### A table of computed mean nearest-neighbour distance and surface energy for films with (100) faces that contain oxygen

We report the mean nearest-neighbour distance and surface energy of 9 films with (100) faces that contain oxygen. All values were computed with SevenNet-0 in SevenNet.

| crystal | crystal structure | film | mean nearest-neighbour distance (Å) | surface energy (J/m²) |
|---|---|---|---|---|
| TiSnO4(100) | I-4m2 | 3.8 Å | 1.9190 | 0.536 |
| TiGeO4(100) | Cmmm | 9.6 Å | 1.8779 | 0.600 |
| HfTiO4(100) | I-4m2 | 3.9 Å | 1.9085 | 0.623 |
| KLaTiO4(100) | P4/nmm | 7.6 Å | 2.1076 | 0.704 |
| SnSiO4(100) | P-42_1m | 6.8 Å | 1.7516 | 0.748 |
| BaSrZr2O6(100) | I-42m | 5.8 Å | 2.1319 | 0.818 |
| ZrTiO4(100) | C2/m | 15.2 Å | 1.9842 | 1.036 |
| CaLaAlO4(100) | I4mm | 7.5 Å | 2.0212 | 1.077 |
| NbAlO4(100) | C2/m | 17.5 Å | 1.8805 | 1.313 |

The table gives no clear link between the surface energy and the mean nearest-neighbour distance. At 2.1319 Å, BaSrZr2O6(100) shows the largest mean nearest-neighbour distance of the set. SnSiO4(100) shows the smallest, with 1.7516 Å.